GPAW was used to compute the density, lattice parameter c, formation energy and mean nearest-neighbour distance of 7 crystals of space group P6_222 that contain silicon with PBEsol. The table collects the results.

```
crystal  density (g/cm³)   c (Å)  formation energy (eV/atom)  mean nearest-neighbour distance (Å)
VSi2               4.726  6.3340                       −0.58                                 2.48
TaSi2              9.139  6.5620                       −0.58                                 2.57
NbSi2              5.731  6.5722                       −0.66                                 2.57
MoSi2              6.346  6.5730                       −0.57                                 2.55
WSi2               9.945  6.6113                       −0.37                                 2.56
SiS2               1.951  6.9116                       −0.41                                 2.15
SiSe2              3.276  7.2991                       −0.16                                 2.31
```

The lattice parameter c and the formation energy tend to rise together. Where the lattice parameter c is larger, the formation energy is usually higher too. The tendency does not hold for NbSi2 and VSi2. With 6.5722 Å against 6.3340 Å, NbSi2 has the larger lattice parameter c, but with −0.66 eV/atom against −0.58 eV/atom, its formation energy is lower. Take the series VSi2 6.3340 Å, NbSi2 6.5722 Å, TaSi2 6.5620 Å. One element goes down its group, but the lattice parameter c follows no steady direction. The lattice parameter c ranges from 6.3340 Å for VSi2 up to 7.2991 Å for SiSe2.